The table lists the volume per atom and density of 9 crystals that contain bromine, calculated with PBE in the unnamed plane-wave code. The column of mean atomic mass is derived from the formula alone.

```
crystal     structure  volume per atom (Å³)  mean atomic mass (u)  density (g/cm³)
TlBr        CsCl type                  33.3                   142             7.09
B3Bi2Br           R3m                  24.8                    88             5.92
Ta3Br      Cu3Au type                  18.8                   156            13.77
Ba3Br2          P-3m1                  44.0                   114             4.32
ScBr        CsCl type                  20.2                    62             5.13
Re2Br    antifluorite                  17.0                   151            14.69
RbBr           P4/nmm                  36.8                    83             3.73
RbBr         P6_3/mmc                  53.2                    83             2.58
Ti2Br3          P-3m1                  23.4                    67             4.76
```

Among these crystals, the volume per atom of RbBr (P6_3/mmc) is largest, at 53.2 Å³. That of Re2Br is smallest, at 17.0 Å³. A higher density mostly goes with a smaller volume per atom.

TlBr departs from this trend: its density of 7.09 g/cm³ exceeds the 5.13 g/cm³ of ScBr, yet its volume per atom of 33.3 Å³ is larger than the 20.2 Å³ of ScBr. Comparing TlBr with ScBr, the former has the larger volume per atom yet the higher density. The difference in mean atomic mass, 142 u versus 62 u, explains this.